### Calculated lattice parameter a and band gap of crystals of space group F-43m that contain oxygen

This table gives calculated lattice parameter a and band gap for 9 crystals of space group F-43m that contain oxygen. The calculations used PBEsol and were run in VASP 6.6.1.

```json
[
  {"crystal": "KLaHfTiO6", "a (Å)": 7.97, "band gap (eV)": 2.36},
  {"crystal": "NaSrHfNbO6", "a (Å)": 8.05, "band gap (eV)": 2.49},
  {"crystal": "KBaTiNbO6", "a (Å)": 7.96, "band gap (eV)": 1.62},
  {"crystal": "BaLaPbPO6", "a (Å)": 8.14, "band gap (eV)": 2.79},
  {"crystal": "ZnFe4GeO8", "a (Å)": 8.38, "band gap (eV)": 0.00},
  {"crystal": "BaSrZrNbO6", "a (Å)": 8.20, "band gap (eV)": 0.00},
  {"crystal": "HfNbSnPbO6", "a (Å)": 8.13, "band gap (eV)": 0.00},
  {"crystal": "TlClO4", "a (Å)": 7.55, "band gap (eV)": 4.69},
  {"crystal": "Ga4CdCuO8", "a (Å)": 8.50, "band gap (eV)": 0.00}
]
```

Across the table, the band gap is usually smaller where the lattice parameter a is larger. The tendency does not hold for BaLaPbPO6 and KBaTiNbO6: BaLaPbPO6 has the larger lattice parameter a of the two, 8.14 Å against 7.96 Å, but its band gap, 2.79 eV, is larger than that of KBaTiNbO6, 1.62 eV. A similar lattice parameter a, 8.14 Å for BaLaPbPO6 and 8.13 Å for HfNbSnPbO6, does not imply a similar band gap here, since the values are 2.79 eV and 0.00 eV.